### Calculated band gap, formation energy, shear modulus and longitudinal speed of sound for crystals that contain hydrogen

The table lists 8 crystals that contain hydrogen together with their band gap, formation energy, shear modulus and longitudinal speed of sound. All values were calculated with LDA in Quantum ESPRESSO.

\begin{tabular}{lrrrrr}
\hline
crystal & structure & band gap (eV) & formation energy (eV/atom) & shear modulus (GPa) & longitudinal speed of sound (km/s) \\
\hline
LiPbH3 & cubic perovskite & 0.000 & 0.06 & 21.6 & 3.34 \\
SrIn2H2 & P-3m1 & 0.000 & -0.42 & 32.3 & 3.85 \\
Li4H3I & Pm-3m & 3.430 & -0.45 & 20.9 & 5.05 \\
BaLiH3 & cubic perovskite & 2.007 & -0.68 & 45.7 & 5.08 \\
LiSrH3 & cubic perovskite & 1.514 & -0.69 & 54.6 & 6.21 \\
LaH2 & fluorite & 0.000 & -0.77 & 32.8 & 4.57 \\
Li4HI3 & Pm-3m & 3.356 & -1.10 & 17.8 & 3.58 \\
BaHF & half-Heusler & 3.396 & -2.35 & 24.8 & 4.29 \\
\hline
\end{tabular}

Sorting the rows by longitudinal speed of sound reveals a pattern. Crystals whose longitudinal speed of sound is higher tend to have a shear modulus that is higher, though not in every case. Not every pair fits. Compare Li4H3I (longitudinal speed of sound 5.05 km/s, shear modulus 20.9 GPa) with SrIn2H2 (longitudinal speed of sound 3.85 km/s, shear modulus 32.3 GPa). The longitudinal speed of sound is higher for Li4H3I, and yet the shear modulus is lower. A useful pair is Li4H3I and BaLiH3. Their longitudinal speed of sound is almost equal (5.05 km/s and 5.08 km/s), but the shear modulus is 20.9 GPa for Li4H3I and 45.7 GPa for BaLiH3. The highest longitudinal speed of sound in this set belongs to LiSrH3, and the lowest longitudinal speed of sound belongs to LiPbH3. Their values are 6.21 km/s and 3.34 km/s. Band gaps calculated with LDA are usually smaller than measured ones.